**Crystals of space group C2/m, calculated volume per atom, Fermi velocity and density**

CP2K calculations with PBE give the volume per atom, Fermi velocity and density listed here for 6 crystals of space group C2/m.

| crystal | volume per atom (Å³) | mean Fermi velocity (×10⁵ m/s) | density (g/cm³) |
|---|---|---|---|
| Co2PdPt | 13.6 | 3.090 | 12.81 |
| AlAg | 17.0 | 9.591 | 6.59 |
| AlNi | 12.3 | 4.834 | 5.76 |
| Al3Ag | 16.9 | 11.234 | 4.64 |
| Al3Ni | 14.2 | 6.408 | 4.07 |
| Al3Cu | 15.1 | 10.975 | 3.96 |

AlAg has the largest volume per atom in the table, 17.0 Å³, and AlNi the smallest, 12.3 Å³. A larger volume per atom is mostly found in crystals whose Fermi velocity is higher. AlNi does not fit this trend. Its Fermi velocity is higher than that of Co2PdPt (4.834 ×10⁵ m/s against 3.090 ×10⁵ m/s), yet its volume per atom is smaller (12.3 Å³ against 13.6 Å³).